## The volume per atom and formation energy of crystals of space group Pm

The table below lists the volume per atom and formation energy of 15 crystals of space group Pm, as calculated with LDA in CP2K. The mean atomic mass did not come from the calculations. It was obtained directly from the formula of each crystal.

```
crystal        volume per atom (Å³)  mean atomic mass (u)  formation energy (eV/atom)
BiSb3Te6                       32.4                 134.0                      -0.127
Cd2Hg2Te3Se                    32.2                 136.0                      -0.266
Mg2Hg2Te3Se                    31.8                 113.9                      -0.493
GeSnTe2                        28.7                 111.6                      -0.136
Bi2Sb2Te2SeS3                  26.8                 109.2                      -0.215
CdSnTeSe                       26.3                 109.4                      -0.317
Mg2CdSn5Se8                    26.2                  86.6                      -0.500
Sb4TeSe3S2                     25.8                  91.6                      -0.239
GeSnSe2                        24.1                  87.3                      -0.283
Si2Ge11Sn3                     23.5                  75.7                       0.067
Ge12SnC3                       18.1                  64.1                       0.468
GaB3Sb2AsP                     16.8                  56.4                       0.215
Cu3PS4                         16.6                  43.7                      -0.340
Si6GeSn2PbC6                   14.3                  47.4                       0.419
Co3NiSi3Ge                     11.5                  49.0                      -0.481
```

The values did not reveal any clear connection between the formation energy and the volume per atom. A mean formation energy of -0.330 eV/atom was found for the 7 crystals that contain selenium, against 0.011 eV/atom for the rest.